Shear modulus, formation energy and Poisson's ratio of crystals of space group Cm that contain arsenic

The following table gives the shear modulus, formation energy and Poisson's ratio of 16 crystals of space group Cm that contain arsenic. The values are results of PET-OMAD-S calculations carried out in UPET. The mean atomic mass is not a calculated result. It follows directly from the chemical formula.

```
crystal,shear modulus (GPa),formation energy (eV/atom),Poisson's ratio,mean atomic mass (u)
In4Sb2AsP,21.73,-0.117,0.3050,101
Ca2AsP5,22.46,-0.645,0.3084,39
In6SbAs3P2,24.85,-0.163,0.3003,91
Al2Ga2In4Sb3As5,25.89,-0.182,0.2881,87
Al2In3SbAs4,27.10,-0.229,0.2873,82
Al3In2SbAs4,28.67,-0.273,0.2867,73
Al3Ga2Sb4As,29.08,-0.156,0.2649,78
AlGa4Sb4As,29.23,-0.148,0.2587,87
AlGaInAs3,30.41,-0.305,0.2844,73
AlGa2InSbAs3,30.47,-0.248,0.2742,78
Al4Sb2AsP,32.63,-0.278,0.2740,57
Al4Ga3InAs2P6,38.43,-0.417,0.2815,48
Al5AsP4,41.22,-0.539,0.2789,33
Ga3InAsN3,42.20,-0.116,0.2936,55
Nb3AsP2,88.10,-0.980,0.2793,69
B6AsP5,127.51,-0.364,0.1770,25
```

On the whole, the mean atomic mass is lower where the shear modulus is higher. A departure from this is found for AlGa2InSbAs3 and Ca2AsP5. Although the shear modulus of AlGa2InSbAs3 is higher (30.47 GPa versus 22.46 GPa), its mean atomic mass is higher (78 u versus 39 u). Averaged over the 9 crystals that contain antimony, the shear modulus is 27.74 GPa, against 55.76 GPa for the others. The shear modulus ranges from 21.73 GPa for In4Sb2AsP to 127.51 GPa for B6AsP5.

Calculations of this kind do not show whether all of these crystals can be made, and some of them exist only on paper.